Defect formation energy and maximum gap near the Fermi level of point defects in crystals that contain tellurium

We calculate the defect formation energy and maximum gap near the Fermi level of 20 point defects in crystals that contain tellurium with PBEsol, using GPAW 26.7.0, and collect the results in the table below.

| crystal | crystal structure | defect | defect formation energy (eV) | max. gap near the Fermi level (eV) |
|---|---|---|---|---|
| ZnTe | P6_3mc | Te vacancy (site 1 of 3), cell of 35 atoms | 3.1 | 1.282 |
| Hg3Te2Br2 | I2_13 | Br vacancy, cell of 27 atoms | 2.0 | 1.722 |
| Zn2TeSe | P-4m2 | Te vacancy, cell of 31 atoms | 2.9 | 1.327 |
| GaInCu2Te4 | I-4 | In vacancy, cell of 31 atoms | 1.8 | 0.260 |
| BiSbTe3 | – | Te-on-Sb antisite, sheet, cell of 20 atoms | 1.0 | 0.289 |
| ZnCdHgTe3 | P3m1 | Te vacancy (next to 3 Hg and 1 Zn), cell of 23 atoms | 1.7 | 0.733 |
| Mn2TeSe | R-3m | Te vacancy, cell of 27 atoms | 2.3 | 0.315 |
| TlMo3Te3 | P6_3/m | Te-on-Mo antisite, cell of 28 atoms | 2.0 | 0.218 |
| Ge4TeSeS2 | – | Ge-on-Te antisite, sheet, cell of 32 atoms | 1.9 | 0.641 |
| LiGaTe2 | P-4m2 | Te interstitial, cell of 33 atoms | 1.1 | 0.559 |
| ZnCdTeSe | R3m | Se-on-Te antisite, cell of 28 atoms | -0.4 | 0.678 |
| Zn4Te3S | P-43m | Te-on-Zn antisite, cell of 32 atoms | 2.6 | 0.683 |
| Zn3TeSeS | P3m1 | S-on-Se antisite, cell of 24 atoms | -0.2 | 0.286 |
| Zn4Te2SeS | P-42m | S-on-Se antisite, cell of 32 atoms | -0.2 | 0.890 |
| CdTe | wurtzite | Cd-on-Te antisite, cell of 36 atoms | 2.3 | 0.776 |
| GeSb2Te3S | – | Sb vacancy (site 2 of 2), sheet, cell of 27 atoms | 1.8 | 0.476 |
| ZnCd3Te4 | P-43m | Cd-on-Zn antisite, cell of 32 atoms | 0.0 | 0.760 |
| InSb3Te6 | – | Te-on-Sb antisite (site 1 of 3), sheet, cell of 20 atoms | 0.8 | 0.253 |
| Cd3TeSe2 | P3m1 | Cd vacancy (site 4 of 6), cell of 35 atoms | 2.7 | 0.229 |
| Zn5Te2S3 | C2 | Zn vacancy (site 3 of 3), cell of 39 atoms | 2.5 | 0.736 |

We find no clear link between defect formation energy and maximum gap near the Fermi level in these data. At the top of the range for defect formation energy stands the Te vacancy in ZnTe with 3.1 eV. At the bottom stands the Se-on-Te antisite in ZnCdTeSe with -0.4 eV.